# Data brief on films with (110) faces: density of states near the Fermi level and work function

I ran PBE+D4 calculations in VASP 6.6.1 on 6 films with (110) faces, and the table below collects their density of states near the Fermi level and work function. I used structures that had already been relaxed with PBEsol.

<table>
<tr><th>crystal</th><th>crystal structure</th><th>film</th><th>DOS within 0.2 eV of the Fermi level (states/eV per atom)</th><th>work function (eV)</th></tr>
<tr><td>BaInCuH6(110)</td><td>F-43m</td><td>8.1 Å</td><td>0.19</td><td>3.77</td></tr>
<tr><td>InAgAu(110)</td><td>half-Heusler</td><td>11.3 Å</td><td>0.40</td><td>4.26</td></tr>
<tr><td>Li2AlAg(110)</td><td>F-43m</td><td>6.6 Å</td><td>0.42</td><td>3.72</td></tr>
<tr><td>LaO(110)</td><td>rock salt</td><td>9.0 Å</td><td>0.69</td><td>2.56</td></tr>
<tr><td>LaInCu2(110)</td><td>Heusler</td><td>9.6 Å</td><td>0.71</td><td>3.00</td></tr>
<tr><td>SrCu2N2(110)</td><td>P2/m</td><td>12.5 Å</td><td>0.73</td><td>2.89</td></tr>
</table>

Crystals with a higher density of states near the Fermi level mostly have a smaller work function, though not in every case. InAgAu(110) and BaInCuH6(110) do not fit the tendency. With 0.40 states/eV per atom against 0.19 states/eV per atom, InAgAu(110) has the higher density of states near the Fermi level, while its work function of 4.26 eV is larger than the 3.77 eV of BaInCuH6(110). I find the highest density of states near the Fermi level for SrCu2N2(110) (0.73 states/eV per atom) and the lowest for BaInCuH6(110) (0.19 states/eV per atom).